The following values are calculated, not measured: lattice parameter a, density and minimum direct gap for 6 crystals of space group Fd-3m that contain oxygen, obtained with PBEsol in ABINIT 10.8.3.

```
crystal   a (Å)  density (g/cm³)  minimum direct gap (eV)
SnO2      8.862              2.9                     1.50
GeO2      7.939              2.8                     2.86
CsGaO2    8.397              5.3                     3.07
NaTaO3   10.382              6.0                     3.15
Y2Hf2O7  10.383              7.7                     3.16
TiO2      8.328              1.8                     3.35
```

At the upper end of the minimum direct gap values is TiO2 with 3.35 eV. At the lower end is SnO2 with 1.50 eV. The lattice parameter a does not follow the minimum direct gap in any recognisable pattern here.